### Crystals of four elements and their calculated density and volume per atom

Listed here are 9 crystals of four elements together with their density and volume per atom, which were computed with r2SCANh using the unnamed plane-wave code. The mean atomic mass needs no calculation of the crystal and is obtained from the formula alone.

| crystal | structure | density (g/cm³) | volume per atom (Å³) | mean atomic mass (u) |
|---|---|---|---|---|
| AlB2SbAs2 | P3m1 | 4.882 | 18.152 | 53 |
| InBi2BrO4 | P4/mmm | 8.388 | 16.744 | 85 |
| ScGa2InSe6 | Imm2 | 5.133 | 25.010 | 77 |
| ScGa2InO6 | Imm2 | 5.873 | 11.175 | 40 |
| AlGaIn2Te4 | I-42m | 5.597 | 31.032 | 105 |
| CuAgSi4P6 | Cm | 3.501 | 18.563 | 39 |
| AlB2SbP2 | P3m1 | 3.846 | 16.716 | 39 |
| ScGa2InS6 | Imm2 | 3.812 | 21.413 | 49 |
| TaCuAg2Te4 | P-42m | 6.486 | 31.063 | 121 |

At one end of the range stands TaCuAg2Te4, whose volume per atom of 31.063 Å³ is the largest in the table, and at the other end ScGa2InO6, with 11.175 Å³. The volume per atom and the mean atomic mass tend to rise together: where the volume per atom is larger, the mean atomic mass is mostly higher too.

ScGa2InS6 and InBi2BrO4 go against this: ScGa2InS6 has the larger volume per atom of the two (21.413 Å³ against 16.744 Å³), yet its mean atomic mass is lower (49 u against 85 u). The volume per atom increases step by step along the series ScGa2InO6 11.175 Å³, ScGa2InS6 21.413 Å³, ScGa2InSe6 25.010 Å³. Similar volumes per atom, 16.744 Å³ for InBi2BrO4 and 16.716 Å³ for AlB2SbP2, go here with distinctly different mean atomic masses, 85 u and 39 u.